Below, the Fermi velocities are listed for 21 crystals of the Cu3Au type. These values were obtained from calculations with WC in Elk. The crystal structures had been relaxed with PBEsol before these calculations were made. Unlike the other columns, the mean atomic mass follows from the formula and not from the calculations.

```
crystal  mean Fermi velocity (×10⁵ m/s)  mean atomic mass (u)
Ni3Ge                             1.458                 62.18
Ni3Sn                             1.487                 73.70
Ti3Cu                             1.658                 51.79
TiPd3                             2.542                 91.78
Pt3Sn                             3.121                175.99
Co3Pt                             3.294                 92.97
LiFe3                             3.307                 43.62
ZrPt3                             3.793                169.12
ZrZn3                             4.326                 71.84
ZrRh3                             4.384                 99.99
NiCu3                             4.401                 62.33
MnZn3                             4.627                 62.77
NiAu3                             5.117                162.40
LuMg3                             5.240                 61.97
NbZn3                             5.574                 72.26
TaZn3                             5.994                 94.27
AgMo3                             6.328                 98.93
ZrAl3                             7.116                 43.04
LuGa3                             7.937                 96.03
Ag3Pt                             8.400                129.67
LiAl3                            11.969                 21.97
```

No clear relation between the Fermi velocity and the mean atomic mass can be seen in this table. The Fermi velocity is highest for LiAl3 (11.969 ×10⁵ m/s) and lowest for Ni3Ge (1.458 ×10⁵ m/s).